Crystals of space group P4/mcc that contain oxygen: computed band gap and formation energy

We calculated band gap and formation energy for 12 crystals of space group P4/mcc that contain oxygen with PBEsol in Quantum ESPRESSO, and the results are collected in the table below. Unlike the other columns, mean atomic mass follows from the chemical formula alone.

| crystal | band gap (eV) | mean atomic mass (u) | formation energy (eV/atom) |
|---|---|---|---|
| Sr2NbRuO6 | 0.000 | 46.52 | -2.51 |
| Sr2RuSnO6 | 0.000 | 49.10 | -2.06 |
| Sr2GaSbO6 | 1.229 | 46.27 | -2.28 |
| ZrTiPb2O6 | 2.063 | 64.95 | -2.45 |
| Sr2ZrTiO6 | 2.646 | 41.03 | -3.31 |
| Sr2HfTiO6 | 2.707 | 49.76 | -3.36 |
| Sr2TiSnO6 | 2.711 | 43.78 | -2.79 |
| Sr2TaGaO6 | 3.268 | 52.19 | -2.84 |
| La2ScAlO6 | 3.286 | 44.58 | -3.48 |
| La2AlGaO6 | 3.419 | 47.05 | -3.09 |
| Sr2HfSnO6 | 3.623 | 56.84 | -2.91 |
| Sr2ZrHfO6 | 3.913 | 54.09 | -3.44 |

In most cases a larger band gap goes along with a lower formation energy. The trend breaks for Sr2TaGaO6 and Sr2ZrTiO6. With 3.268 eV against 2.646 eV, the band gap of Sr2TaGaO6 is larger, while its formation energy of -2.84 eV/atom is higher than the -3.31 eV/atom of Sr2ZrTiO6. Look at Sr2TaGaO6 and La2ScAlO6: with band gap at 3.268 eV and 3.286 eV they are close, yet the formation energy is -2.84 eV/atom for one and -3.48 eV/atom for the other. If we split the table, the 3 crystals that contain hafnium come to 3.414 eV on average for band gap, and the remaining ones to 2.069 eV. As a rule, band gaps calculated with PBEsol are smaller than the measured ones.